# Table of minimum direct gap and effective electron mass for crystals that contain phosphorus

For 9 crystals that contain phosphorus I ran PBEsol calculations in Quantum ESPRESSO 7.5. The table shows the resulting minimum direct gap and effective electron mass. The mean atomic mass isn't a calculated result. It follows directly from the formula.

| crystal | mean atomic mass (u) | minimum direct gap (eV) | electron mass (mₑ) |
|---|---|---|---|
| GaInAsP (I2_12_12_1) | 72.6 | 0.4 | 0.032 |
| Al2Ga4SbAs4P (C2) | 65.4 | 0.6 | 0.059 |
| Al2In3As2P3 (Cm) | 64.1 | 0.9 | 0.079 |
| Al4Sb3P (P-43m) | 63.0 | 0.9 | 0.204 |
| Al3Ga2As4P (I-4m2) | 55.1 | 1.1 | 0.133 |
| Al3InAs2P2 (R3m) | 50.9 | 1.6 | 0.333 |
| Mg3ZnSi4P8 (P1) | 31.2 | 1.5 | 0.318 |
| CsPH2O4 (P2_1/m) | 28.7 | 5.4 | 0.472 |
| ZnP2O6 (Cc) | 24.8 | 4.9 | 0.518 |

In general, the mean atomic mass goes down as the minimum direct gap goes up. Where the minimum direct gap is larger, the mean atomic mass tends to be lower. I'd point to Al3InAs2P2 and Mg3ZnSi4P8 as one exception. The minimum direct gap is 1.6 eV for Al3InAs2P2 and 1.5 eV for Mg3ZnSi4P8, while the mean atomic mass is 50.9 u for Al3InAs2P2 and 31.2 u for Mg3ZnSi4P8, so the mean atomic mass of Al3InAs2P2 is higher despite its larger minimum direct gap. Of all the entries, CsPH2O4 comes out with the largest minimum direct gap (5.4 eV), while the smallest minimum direct gap belongs to GaInAsP (0.4 eV).